### Calculated maximum atomic spin moment, volume per atom and formation energy of crystals of four elements

The table below gives calculated maximum atomic spin moment, volume per atom and formation energy for 11 crystals of four elements, obtained with PBE+U as implemented in VASP.

| crystal | max. spin moment of an atom (μB) | volume per atom (Å³) | formation energy (eV/atom) |
|---|---|---|---|
| CsCaVF7 (Cmcm) | 1.01 | 16.2 | -3.43 |
| Eu2Co3Cu9As7 (P-6) | 6.72 | 15.3 | -0.20 |
| Cs2Zn2Fe4O7 (P4_2/mnm) | 3.69 | 15.0 | -1.50 |
| KBa2V2O7 (I4mm) | 0.68 | 14.1 | -2.70 |
| Ba2ScVO6 (Fm-3m) | 0.00 | 13.4 | -3.22 |
| NaVFeO4 (Cmcm) | 3.73 | 12.8 | -2.15 |
| KLiMnO3 (Cmcm) | 2.94 | 12.4 | -1.94 |
| Ca3ScNiO6 (R-3c) | 1.41 | 12.1 | -2.93 |
| V2Mn9CrO16 (C2/m) | 4.62 | 12.0 | -2.17 |
| NaAlCoF6 (P321) | 2.82 | 11.8 | -3.18 |
| Li2VMn3O8 (Cmc2_1) | 3.85 | 10.3 | -2.18 |

On the whole, formation energy and maximum atomic spin moment rise together: where the formation energy is higher, the maximum atomic spin moment tends to be larger as well. The trend does not hold for Cs2Zn2Fe4O7 and V2Mn9CrO16. Although Cs2Zn2Fe4O7 has the higher formation energy of the two (-1.50 eV/atom versus -2.17 eV/atom), its maximum atomic spin moment of 3.69 μB is smaller than that of V2Mn9CrO16 (4.62 μB). KLiMnO3 is a further exception: its formation energy of -1.94 eV/atom is higher than the -2.18 eV/atom of Li2VMn3O8, yet its maximum atomic spin moment of 2.94 μB is smaller than that of Li2VMn3O8 (3.85 μB). The largest maximum atomic spin moment in the table belongs to Eu2Co3Cu9As7 (6.72 μB), and the smallest to Ba2ScVO6 (0.00 μB).

These calculations do not show whether all of these crystals can be made, and some of them exist only on paper.